For 9 zinc vacancies, the maximum shift of a host atom, defect formation energy and outward shift of the neighbours were calculated with UPET at the PET-OMat-S+D3(BJ) level. The results are given in the table.

```
crystal    crystal structure                                                                   defect  max. shift of a host atom (Å)  defect formation energy (eV)  mean outward shift of neighbours (Å)
CaZnF4                I4_1/a                                             Zn vacancy, cell of 23 atoms                            0.9                         8.502                                  0.46
ZnSnN2                   R3m                                             Zn vacancy, cell of 27 atoms                            0.3                         4.636                                  0.21
HfZn2SnO6                 R3                               Zn vacancy (site 2 of 2), cell of 39 atoms                            0.2                         5.308                                  0.16
Mg3ZnO4                 C2/m                                             Zn vacancy, cell of 31 atoms                            0.1                         5.326                                  0.10
ZnHgS2                    Cm  Zn vacancy, +0.5% biaxial strain in the (10-10) plane, cell of 31 atoms                            0.3                         3.390                                 -0.07
Zn3CdS4                 P3m1                               Zn vacancy (site 1 of 3), cell of 31 atoms                            0.2                         3.814                                 -0.08
ZnS                 wurtzite     Zn vacancy, −1% biaxial strain in the (0001) plane, cell of 35 atoms                            0.1                         4.168                                 -0.08
ZnCdHgSe3               Imm2                                             Zn vacancy, cell of 29 atoms                            0.2                         2.853                                 -0.16
ZnTe                  P6_3mc                               Zn vacancy (site 2 of 2), cell of 31 atoms                            0.3                         1.169                                 -0.18
```

The defect formation energy and the outward shift of the neighbours are found to rise together in most cases. A departure from this tendency is seen for the Zn vacancy in Mg3ZnO4 and the Zn vacancy in ZnSnN2. Although the defect formation energy of the Zn vacancy in Mg3ZnO4 (5.326 eV) is higher than that of the Zn vacancy in ZnSnN2 (4.636 eV), its outward shift of the neighbours is smaller, at 0.10 Å against 0.21 Å. The extremes of the defect formation energy are given by the Zn vacancy in CaZnF4 with 8.502 eV at the upper end and by the Zn vacancy in ZnTe with 1.169 eV at the lower end. The defects are treated as neutral, and their energies refer to atoms exchanged with the pure elements.